Listed below are the effective electron mass and minimum direct gap of 9 crystals that contain oxygen, each of them calculated at the r2SCAN level with VASP 6.6.1.

```
crystal    structure  electron mass (mₑ)  minimum direct gap (eV)
Al2Si2O7       Fd-3m               0.387                    5.161
LuYO3         P2_1/m               0.873                    5.065
Sr3As2O8        R-3m               0.423                    4.961
ScSbO3           R-3               0.776                    3.340
ZrTiO4      P2_12_12               3.608                    3.152
SrSn2PbO6     P4/mmm               0.261                    3.116
Ag2CO3        P2_1/m               0.723                    1.530
Ba6GeO8        Fm-3m               0.410                    1.134
LaMnBiO       P4/nmm               2.239                    0.948
```

The largest effective electron mass in the table is found for ZrTiO4, namely 3.608 mₑ, and the smallest for SrSn2PbO6, namely 0.261 mₑ. The minimum direct gap offers little guidance as to the effective electron mass here, since the two show no clear connection across the table.